# Calculated density of states near the Fermi level and distance to the site's neighbours of point defects in crystals that contain oxygen

Listed below are 9 point defects in crystals that contain oxygen with their density of states near the Fermi level and distance to the site's neighbours. The values were calculated in Quantum ESPRESSO at the PBEsol level.

| crystal | crystal structure | defect | DOS within 0.4 eV of the Fermi level (states/eV per atom) | mean distance to neighbours (Å) |
|---|---|---|---|---|
| CuO | zinc blende | 6.25% N | 1.00 | 1.82 |
| RuO2 | I4_1/amd | 25% Sb | 0.59 | 2.05 |
| ZnCuO2 | P3m1 | 25% Ga | 0.55 | 1.88 |
| IrWO4 | P-42_1m | 25% Nb | 0.41 | 2.01 |
| SnO | – | 25% F, sheet | 0.40 | 2.37 |
| CsGaRe2O6 | P4/mmm | Sb-doped, cell of 30 atoms | 0.39 | 2.22 |
| CrO2 | P4_2/mnm | In-doped, cell of 24 atoms | 0.37 | 2.09 |
| TiIrO4 | Cmmm | In-doped, cell of 24 atoms | 0.36 | 2.11 |
| CdO | rock salt | 6.25% In | 0.04 | 2.22 |

Crystals with a higher density of states near the Fermi level mostly had a smaller distance to the site's neighbours. SnO with 25% F and In-doped TiIrO4 went against this. With a density of states near the Fermi level of 0.40 states/eV per atom, SnO with 25% F exceeded In-doped TiIrO4, at 0.36 states/eV per atom, yet the distance to the site's neighbours of SnO with 25% F was 2.37 Å and thus larger than the 2.11 Å of In-doped TiIrO4. No crystal in the table had a density of states near the Fermi level above that of CuO with 6.25% N, which was 1.00 states/eV per atom, or below that of CdO with 6.25% In, which was 0.04 states/eV per atom.